Here we compare 7 crystals of the CsCl type by their density of states near the Fermi level and lattice parameter a. The values are not measured but calculated, with WC in SIESTA 5.4.2.

| crystal | DOS within 0.2 eV of the Fermi level (states/eV per atom) | a (Å) |
|---|---|---|
| AlRu | 0.793 | 2.9862 |
| VPt | 1.712 | 3.0941 |
| LiAg | 0.287 | 3.1204 |
| TaRu | 1.513 | 3.1493 |
| TaPt | 1.335 | 3.2156 |
| NbPt | 1.487 | 3.2198 |
| MgTl | 0.384 | 3.6492 |

The density of states near the Fermi level ranges from 0.287 states/eV per atom for LiAg to 1.712 states/eV per atom for VPt. There is no obvious connection here between density of states near the Fermi level and lattice parameter a. In the series VPt 1.712 states/eV per atom, NbPt 1.487 states/eV per atom, TaPt 1.335 states/eV per atom, only one element changes, moving down its group, and the density of states near the Fermi level falls at each step.